# Calculated volume per atom and density for crystals of space group Cm

This entry gives volume per atom and density for 17 crystals of space group Cm. The values come from PBEsol calculations in VASP. The mean atomic mass is not a calculated result. It follows from the formula.

```
crystal       volume per atom (Å³)  density (g/cm³)  mean atomic mass (u)
La2Ga3In9                    24.63             7.32                108.60
Ge2Sn2Te3Se                  27.64             6.34                105.56
AlGa4Sb5                     28.69             5.29                 91.47
Ge2Sb2Se5                    25.19             5.74                 87.07
AlIn6As5P2                   26.56             5.15                 82.32
Ga5Sb2As3                    24.92             5.44                 81.69
Hf2Sn2TeS7                   23.84             5.49                 78.87
Si5GePb2                     24.40             5.34                 78.43
Hf2Nb2Mo2C5                  12.00            10.00                 72.25
Zr2AlWN4                     10.90             8.55                 56.16
Ta4Nb2O15                    12.77             7.12                 54.74
Ta2NbVO10                    13.21             5.98                 47.55
Mg3Zn2Se2S3                  22.47             3.38                 45.78
HfGe3O8                      11.74             6.18                 43.70
SiGe3Sn2N8                   10.76             6.56                 42.53
Al5As2P3                     21.41             2.93                 37.77
Mg2ZnSi2GeP6                 20.76             2.86                 35.72
```

The largest volume per atom is that of AlGa4Sb5, at 28.69 Å³. The smallest volume per atom is that of SiGe3Sn2N8, at 10.76 Å³. A larger volume per atom mostly goes with a higher mean atomic mass in this table. Compare Al5As2P3 with Zr2AlWN4. Al5As2P3 has the larger volume per atom (21.41 Å³ against 10.90 Å³), but its mean atomic mass is lower (37.77 u against 56.16 u). The 3 crystals that contain oxygen have a mean volume per atom of 12.57 Å³. The others have a mean volume per atom of 21.73 Å³.